We calculate the lattice parameter a and formation energy of 7 crystals of space group I-43m that contain germanium. We use PBE and run the calculations in VASP 6.6.1. The table below shows the results.

```json
[
  {"crystal": "Na3Mn4Ge4", "a (Å)": 7.58, "formation energy (eV/atom)": 0.00},
  {"crystal": "Sm3Ni4Ge4", "a (Å)": 7.36, "formation energy (eV/atom)": -0.63},
  {"crystal": "Ca3Ni4Ge4", "a (Å)": 7.35, "formation energy (eV/atom)": -0.55},
  {"crystal": "Na3Co4Ge4", "a (Å)": 7.22, "formation energy (eV/atom)": -0.15},
  {"crystal": "Ni3Si3Ge2As6", "a (Å)": 10.05, "formation energy (eV/atom)": 0.00},
  {"crystal": "Ca3Mn4Ge4", "a (Å)": 7.49, "formation energy (eV/atom)": -0.33},
  {"crystal": "Ni3Ge5As6", "a (Å)": 10.19, "formation energy (eV/atom)": 0.04}
]
```

Ni3Ge5As6 has the largest lattice parameter a in the table, at 10.19 Å. Na3Co4Ge4 has the smallest, at 7.22 Å. The formation energy and the lattice parameter a tend to rise together. A higher formation energy usually goes with a larger lattice parameter a. An exception is Na3Co4Ge4 against Sm3Ni4Ge4. Its formation energy is higher (−0.15 eV/atom against −0.63 eV/atom), yet its lattice parameter a is smaller (7.22 Å against 7.36 Å).